We calculated the effective electron mass and band gap of 9 crystals of four elements with optB86b-vdW, using VASP 6.6.1, and the results are given below. The geometries used here came from an earlier relaxation with PBE. The mean atomic mass was derived from the formula rather than computed.

| crystal | structure | electron mass (mₑ) | mean atomic mass (u) | band gap (eV) |
|---|---|---|---|---|
| BaCaTi2O6 | I4mm | 0.75 | 36.9 | 2.1 |
| Zn8Te3Se2S3 | Pm | 0.10 | 72.5 | 0.8 |
| KLaZr2O6 | Pmm2 | 0.80 | 45.6 | 3.3 |
| PbBiSbO6 | P312 | 0.43 | 70.4 | 0.9 |
| KScZr2O6 | Pmm2 | 2.77 | 36.2 | 3.0 |
| LaYAl2O6 | R32 | 1.32 | 37.8 | 4.5 |
| Sr2ZrSnO6 | Pmna | 0.40 | 48.1 | 2.6 |
| Sc2SiGeO7 | Cm | 2.29 | 27.5 | 4.4 |
| ScPb2BiO6 | Imm2 | 0.65 | 76.4 | 1.5 |

LaYAl2O6 had the largest band gap, 4.5 eV, and Zn8Te3Se2S3 the smallest, 0.8 eV. A larger band gap tended to go with a larger effective electron mass.

One exception was LaYAl2O6: its band gap was larger than that of KScZr2O6 (4.5 eV against 3.0 eV), yet its effective electron mass was smaller (1.32 mₑ against 2.77 mₑ). Another pair that did not follow the tendency was Sr2ZrSnO6 and ScPb2BiO6. Sr2ZrSnO6 had the larger band gap (2.6 eV versus 1.5 eV), but its effective electron mass was smaller, at 0.40 mₑ against 0.65 mₑ.